Density and volume per atom for a set of crystals with the hcp structure

Below are density and volume per atom of 9 crystals with the hcp structure. They come from BLYP+D3(BJ) calculations run in the unnamed code.

```json
[
  {"crystal": "Al", "density (g/cm³)": 2.8, "volume per atom (Å³)": 15.8},
  {"crystal": "Ti", "density (g/cm³)": 5.1, "volume per atom (Å³)": 15.6},
  {"crystal": "Mn", "density (g/cm³)": 8.6, "volume per atom (Å³)": 10.6},
  {"crystal": "Cu", "density (g/cm³)": 9.5, "volume per atom (Å³)": 11.1},
  {"crystal": "Hf", "density (g/cm³)": 13.9, "volume per atom (Å³)": 21.3},
  {"crystal": "Ta", "density (g/cm³)": 16.7, "volume per atom (Å³)": 17.9},
  {"crystal": "Pt", "density (g/cm³)": 20.9, "volume per atom (Å³)": 15.5},
  {"crystal": "Re", "density (g/cm³)": 20.9, "volume per atom (Å³)": 14.8},
  {"crystal": "Ir", "density (g/cm³)": 22.1, "volume per atom (Å³)": 14.4}
]
```

In these data, the volume per atom does not follow the density in any clear way. The density follows from mean atomic mass over volume per atom. For mass in u and volume in Å³, the factor 1.6605 converts the result to g/cm³. For the density, Al marks the low end of the table and Ir the high end.